The table below lists layer spacing and energy above the bulk for 7 sheets that contain tellurium. All values are calculated, using PET-MAD-S 1.6+D3(BJ) in UPET 0.3.1.

```
crystal        form  layer spacing (Å)  energy above the bulk (J/m²)
Bi5SbTe9   2 layers            10.6015                         0.331
Bi2Te3     2 layers            10.6014                         0.332
Sb2Te3     3 layers            10.4990                         0.366
HgPbTe2    3 layers             8.5068                         0.269
GaTe       4 layers             8.4526                         0.276
ZnPbTeSe   2 layers             8.1431                         0.277
Mo5Te2Se8  2 layers             6.7068                         0.459
```

Energy above the bulk and layer spacing don't seem related here. Neither one tells you much about the other. The energy above the bulk ranges from 0.269 J/m² for HgPbTe2 to 0.459 J/m² for Mo5Te2Se8.